Calculations with LDA in SIESTA gave the minimum direct gaps of the 9 crystals of three elements listed here. Before these calculations, all structures had been relaxed using r2SCAN. Mean atomic masses were taken from the composition given by each formula and were not part of the calculated results.

| crystal | minimum direct gap (eV) | mean atomic mass (u) |
|---|---|---|
| ZnCdTe2 (P3m1) | 0.62 | 108 |
| YAuO2 (P6_3/mmc) | 2.74 | 79 |
| Sr2SeS (P4/mmm) | 2.37 | 72 |
| PbZrO3 (P4mm) | 2.56 | 69 |
| GeSn3O8 (P312) | 2.07 | 46 |
| ZrSnO4 (Pc) | 3.00 | 46 |
| TiSnO4 (I-4m2) | 2.62 | 38 |
| ZrGeO4 (I4_1/a) | 3.92 | 38 |
| Ca4Cl5F3 (P-43m) | 4.93 | 33 |

The minimum direct gap ranged from 0.62 eV for ZnCdTe2 to 4.93 eV for Ca4Cl5F3. Crystals with a larger minimum direct gap tended to have a lower mean atomic mass. Not every crystal followed this tendency. YAuO2, with a minimum direct gap of 2.74 eV, had a larger minimum direct gap than GeSn3O8 (2.07 eV), yet its mean atomic mass of 79 u was higher than the 46 u of GeSn3O8.